# Computed Young's modulus and minimum optical phonon frequency for crystals that contain platinum

For this sheet I ran PET-OMAD-S calculations in UPET on 16 crystals that contain platinum. The table gives the resulting Young's modulus and minimum optical phonon frequency. The mean atomic mass is not a result of my calculations. It follows directly from the formula.

| crystal | structure | Young's modulus (GPa) | min. optical phonon at Γ (cm⁻¹) | mean atomic mass (u) |
|---|---|---|---|---|
| LiAl2Pt | Heusler | 132 | 191.5 | 64.0 |
| Pt6Si2Ge | Fmmm | 137 | 52.9 | 144.4 |
| Au3PtSn4 | P2/m | 78 | 41.2 | 157.6 |
| Pt2SnPb7 | Cm | 42 | 37.8 | 195.9 |
| PtIrW2 | Pmm2 | 408 | 89.3 | 188.7 |
| PtW | Pmma | 381 | 79.0 | 189.5 |
| PtIrMo6 | Pm-3 | 259 | 88.0 | 120.4 |
| PdPt3Si4 | Pm | 173 | 34.4 | 100.5 |
| Cu3AgPt2 | Amm2 | 144 | 88.6 | 114.8 |
| Cu3Pt | Cu3Au type | 162 | 134.4 | 96.4 |
| Zr4Pt7Ge6 | Im-3m | 116 | −42.4 | 127.4 |
| HfPt | Cmcm | 168 | 92.8 | 186.8 |
| Pt4Si3Ge | Cmc2_1 | 164 | 11.9 | 117.2 |
| PtS | P4_2/mmc | 82 | 105.8 | 113.6 |
| PdPtSnSb | P3m1 | 105 | 81.8 | 135.5 |
| HfPtSi | Pnma | 240 | 79.5 | 133.9 |

Sorting the crystals by minimum optical phonon frequency does not bring their Young's modulus into any recognisable order. Among these crystals, the Young's modulus of PtIrW2 is highest, at 408 GPa, while that of Pt2SnPb7 is lowest, at 42 GPa. The 3 crystals that contain tin have a mean Young's modulus of 75 GPa. For the others the mean is 197 GPa. For PtIrW2 the minimum optical phonon frequency is 89.3 cm⁻¹, for PtIrMo6 it is 88.0 cm⁻¹, nearly the same value. The Young's modulus, in contrast, is 408 GPa for PtIrW2 and 259 GPa for PtIrMo6. The phonon frequencies in the table include a negative value. By convention this denotes an imaginary frequency, and an imaginary frequency shows that the structure is not stable as given.